# The distance to the site's neighbours and change in volume per atom of point defects in crystals that contain magnesium

Here are the distance to the site's neighbours and change in volume per atom I calculated for 9 point defects in crystals that contain magnesium, using PBEsol as implemented in Quantum ESPRESSO.

\begin{tabular}{lrrrr}
\hline
crystal & crystal structure & defect & mean distance to neighbours (Å) & change in volume (\%) \\
\hline
Li3Mg3Ag2 & Amm2 & 16.7\% Au & 2.90 & -3.88 \\
Mg2Ge & antifluorite & In-doped, cell of 24 atoms & 2.82 & 2.47 \\
MgAu2 & I4/mmm & 11.1\% Zn & 2.81 & -0.71 \\
MgTiO3 & R-3 & 8.33\% P & 2.54 & 9.39 \\
KMgF3 & cubic perovskite & 25\% Bi & 2.35 & 14.39 \\
MgZnIn4O8 & F-43m & 12.5\% F & 2.33 & 4.19 \\
MgSiN2 & Pna2\_1 & 25\% Al & 1.87 & 2.95 \\
RbMgBO3 & P6\_3/mmc & Si-doped, cell of 36 atoms & 1.65 & 3.54 \\
MgSi2B2 & Pnnm & 12.5\% N & 1.55 & -4.72 \\
\hline
\end{tabular}

Between the distance to the site's neighbours and the change in volume per atom I can see no clear relation in this table. The change in volume per atom ranges from -4.72 % for MgSi2B2 with 12.5% N up to 14.39 % for KMgF3 with 25% Bi. Although the distance to the site's neighbours of KMgF3 with 25% Bi (2.35 Å) is close to that of MgZnIn4O8 with 12.5% F (2.33 Å), the two crystals are quite far apart in change in volume per atom, with 14.39 % against 4.19 %.